Electron affinity, ionisation energy and minimum direct gap of films with (110) faces

Below are r2SCAN values of electron affinity, ionisation energy and minimum direct gap for 15 films with (110) faces, obtained with VASP.

```json
[
  {"crystal": "CuI(110)", "crystal structure": "zinc blende", "film": "12.6 Å", "electron affinity (eV)": 2.834, "ionisation energy (eV)": 4.82, "minimum direct gap (eV)": 1.987},
  {"crystal": "MgTe2(110)", "crystal structure": "Pa-3", "film": "12.4 Å", "electron affinity (eV)": 3.833, "ionisation energy (eV)": 5.04, "minimum direct gap (eV)": 1.254},
  {"crystal": "Ge(110)", "crystal structure": "Ia-3", "film": "7.4 Å, H-capped", "electron affinity (eV)": 3.765, "ionisation energy (eV)": 4.59, "minimum direct gap (eV)": 0.827},
  {"crystal": "Rb2SiF6(110)", "crystal structure": "Fm-3m", "film": "9.2 Å", "electron affinity (eV)": 0.888, "ionisation energy (eV)": 8.52, "minimum direct gap (eV)": 7.631},
  {"crystal": "CdS(110)", "crystal structure": "zinc blende", "film": "6.2 Å", "electron affinity (eV)": 3.946, "ionisation energy (eV)": 6.10, "minimum direct gap (eV)": 2.156},
  {"crystal": "AgGaS2(110)", "crystal structure": "I-42d", "film": "4.1 Å", "electron affinity (eV)": 3.615, "ionisation energy (eV)": 6.53, "minimum direct gap (eV)": 3.096},
  {"crystal": "ScNiSb(110)", "crystal structure": "half-Heusler", "film": "8.5 Å", "electron affinity (eV)": 3.690, "ionisation energy (eV)": 3.88, "minimum direct gap (eV)": 0.191},
  {"crystal": "LiGaSe2(110)", "crystal structure": "I-42d", "film": "8.3 Å", "electron affinity (eV)": 3.449, "ionisation energy (eV)": 6.31, "minimum direct gap (eV)": 2.864},
  {"crystal": "Si(110)", "crystal structure": "Ia-3", "film": "4.7 Å, H-capped", "electron affinity (eV)": 2.845, "ionisation energy (eV)": 5.23, "minimum direct gap (eV)": 2.426},
  {"crystal": "K2SiF6(110)", "crystal structure": "Fm-3m", "film": "11.4 Å", "electron affinity (eV)": 0.780, "ionisation energy (eV)": 8.77, "minimum direct gap (eV)": 7.985},
  {"crystal": "Mg2SeS(110)", "crystal structure": "P4/mmm", "film": "10.6 Å", "electron affinity (eV)": 2.667, "ionisation energy (eV)": 5.75, "minimum direct gap (eV)": 3.082},
  {"crystal": "CuSi2N3(110)", "crystal structure": "Cmc2_1", "film": "14.2 Å", "electron affinity (eV)": 2.223, "ionisation energy (eV)": 4.57, "minimum direct gap (eV)": 2.344},
  {"crystal": "RbBr(110)", "crystal structure": "rock salt", "film": "9.9 Å", "electron affinity (eV)": 1.247, "ionisation energy (eV)": 5.72, "minimum direct gap (eV)": 4.474},
  {"crystal": "Mg3Te2Se(110)", "crystal structure": "–", "film": "12 Å, Se at the surface", "electron affinity (eV)": 3.597, "ionisation energy (eV)": 4.69, "minimum direct gap (eV)": 1.219},
  {"crystal": "Al3As2P(110)", "crystal structure": "–", "film": "12 Å, P at the surface", "electron affinity (eV)": 4.262, "ionisation energy (eV)": 5.63, "minimum direct gap (eV)": 1.923}
]
```

Crystals with a larger electron affinity mostly have a smaller minimum direct gap. Compared with Mg3Te2Se(110), CdS(110) has a larger electron affinity, 3.946 eV against 3.597 eV, but a larger minimum direct gap, 2.156 eV against 1.219 eV. A mean electron affinity of 1.684 eV holds for the 4 crystals that contain silicon, compared with 3.355 eV for the others.